### Calculated volume per atom and formation energy of crystals of space group P-6m2

This table gives volume per atom and formation energy for 9 crystals of space group P-6m2. None of these values are measured. They come from PET-MAD-S 1.6 calculations carried out in UPET.

| crystal | volume per atom (Å³) | formation energy (eV/atom) |
|---|---|---|
| La2ZrS2N2 | 20.5 | -1.702 |
| La2HfS2N2 | 20.2 | -1.696 |
| ZrNbN2 | 11.3 | -1.659 |
| La2TiS2N2 | 19.1 | -1.506 |
| Cd2IBr3 | 36.3 | -0.862 |
| Ca2Y2As2C | 25.9 | -0.816 |
| HgCdTe2 | 34.5 | -0.254 |
| Al3Hg | 17.8 | 0.158 |
| InCu3AgBi | 18.0 | 0.282 |

Looking at the formation energy column, the largest value is 0.282 eV/atom for InCu3AgBi and the smallest is -1.702 eV/atom for La2ZrS2N2. The formation energy and the volume per atom do not appear to be related in any clear way for these crystals. The series La2TiS2N2 -1.506 eV/atom, La2ZrS2N2 -1.702 eV/atom, La2HfS2N2 -1.696 eV/atom replaces one element by the next one down its group each time. The formation energy does not follow a steady trend along it. The mean formation energy is -1.641 eV/atom for the 4 crystals that contain nitrogen and -0.298 eV/atom for all others.